## Change in volume per atom and density of states near the Fermi level of point defects in crystals that contain tantalum

Each of the 10 point defects in crystals that contain tantalum in the table was calculated with PBEsol in VASP, and the columns give the change in volume per atom and density of states near the Fermi level that came out.

| crystal | crystal structure | defect | change in volume (%) | DOS within 0.4 eV of the Fermi level (states/eV per atom) |
|---|---|---|---|---|
| TaNbC | P2/m | 25% Cl, +1% biaxial strain in the (001) plane | 3.6 | 0.493 |
| TaNbN2 | P-3m1 | 5.56% S | 2.3 | 0.298 |
| Hf2Ta2NbC5 | R-3m | 20% B | 1.7 | 0.280 |
| TaHg3 | Cu3Au type | 8.33% Pb | 1.5 | 0.360 |
| Ta2WMo2 | I4mm | 10% Pb | 1.2 | 0.608 |
| TiTaCN | R3m | 25% O | 0.7 | 0.320 |
| TiTaSi4 | Amm2 | Al-doped, cell of 30 atoms | 0.1 | 0.370 |
| TaCo4Mo | F-43m | Nb-doped, cell of 24 atoms | 0.0 | 1.630 |
| Ta2NbN3 | P-6 | 25% Ti | -0.9 | 0.096 |
| TaNb3N4 | Pmm2 | 16.7% V | -2.2 | 0.238 |

Among these crystals, Ta2NbN3 with 25% Ti has the lowest density of states near the Fermi level, 0.096 states/eV per atom, while Nb-doped TaCo4Mo has the highest density of states near the Fermi level, 1.630 states/eV per atom. For this set of crystals there is no obvious connection between the change in volume per atom and the density of states near the Fermi level.